Below you'll find the maximum shift of a host atom and maximum gap near the Fermi level of 16 point defects in crystals that contain tin. Everything was calculated in VASP at the PBE+D3(BJ) level.

| crystal | crystal structure | defect | max. shift of a host atom (Å) | max. gap near the Fermi level (eV) |
|---|---|---|---|---|
| ZrSn4S10 | P-3m1 | Sn interstitial, cell of 46 atoms | 0.539 | 0.376 |
| PtSn2S6 | P-3m1 | Pt vacancy, cell of 35 atoms | 0.821 | 0.306 |
| Sn4Se3S5 | Pm | Se-on-Sn antisite (site 3 of 4), cell of 24 atoms | 0.061 | 0.660 |
| SnSeS | P3m1 | H interstitial, cell of 37 atoms | 0.385 | 0.643 |
| Sn2Se3S | Pm | Se interstitial, cell of 25 atoms | 0.606 | 0.442 |
| HfSnSe4 | P-3m1 | H interstitial, cell of 25 atoms | 0.360 | 0.205 |
| ZrSnSe2S2 | P3m1 | Se-on-S antisite (next to 3 Zr), cell of 24 atoms | 0.034 | 0.324 |
| HfSnSe2S2 | P2/m | S-on-Sn antisite, cell of 24 atoms | 0.206 | 0.297 |
| ZrSn3S8 | C2/m | H interstitial, cell of 25 atoms | 0.160 | 0.328 |
| HfSn3S8 | Cm | S vacancy (site 2 of 8), cell of 23 atoms | 1.196 | 0.763 |
| Sn2SeS3 | Pm | Sn vacancy (next to 4 S and 2 Se), cell of 23 atoms | 1.804 | 0.582 |
| ZrSnS4 | P3m1 | S vacancy (site 1 of 4), cell of 23 atoms | 0.652 | 0.458 |
| PtSnSeS3 | P3m1 | Sn vacancy, cell of 23 atoms | 1.716 | 0.772 |
| PtSnSe2S2 | Pm | Se vacancy (site 2 of 4), cell of 23 atoms | 0.690 | 0.226 |
| TiSnS4 | P-3m1 | Sn vacancy, cell of 23 atoms | 1.751 | 0.336 |
| PtSnS4 | P2/m | Pt-on-Sn antisite, cell of 24 atoms | 0.184 | 0.763 |

Of all the crystals listed, the Sn vacancy in Sn2SeS3 comes out with the largest maximum shift of a host atom, 1.804 Å, while the Se-on-S antisite in ZrSnSe2S2 has the smallest, 0.034 Å. Between maximum gap near the Fermi level and maximum shift of a host atom there's no clear relation in this table. If you only looked at maximum gap near the Fermi level, you'd call the Sn vacancy in PtSnSeS3 (0.772 eV) and the Pt-on-Sn antisite in PtSnS4 (0.763 eV) alike. Their maximum shift of a host atom of 1.716 Å and 0.184 Å says otherwise.